# Calculated shear modulus, elastic constant C33, lattice parameter a and longitudinal speed of sound for crystals of space group I4_1/amd that contain nitrogen

Here are 6 crystals of space group I4_1/amd that contain nitrogen. For each I give the shear modulus, elastic constant C33, lattice parameter a and longitudinal speed of sound as I calculated them at the PET-OMat-S level with UPET 0.3.1.

```
crystal  shear modulus (GPa)  C33 (GPa)  a (Å)  longitudinal speed of sound (km/s)
ZrHfN2                133.06      501.8   4.56                                 6.4
YScN2                 127.50      344.1   4.74                                 8.2
HfZnN2                 89.92      158.0   4.36                                 5.5
HfCdN2                 82.96      185.7   4.54                                 5.2
HfCuN2                 76.84      156.1   4.22                                 5.4
HfNiN2                 64.12      145.1   4.41                                 4.9
```

There is a loose tendency for crystals with a higher shear modulus to have a higher elastic constant C33 too. An exception I noticed is HfZnN2: its shear modulus of 89.92 GPa is above the 82.96 GPa of HfCdN2, but its elastic constant C33, 158.0 GPa, is lower than the 185.7 GPa I get for HfCdN2. The elastic constant C33 ranges from 145.1 GPa for HfNiN2 up to 501.8 GPa for ZrHfN2.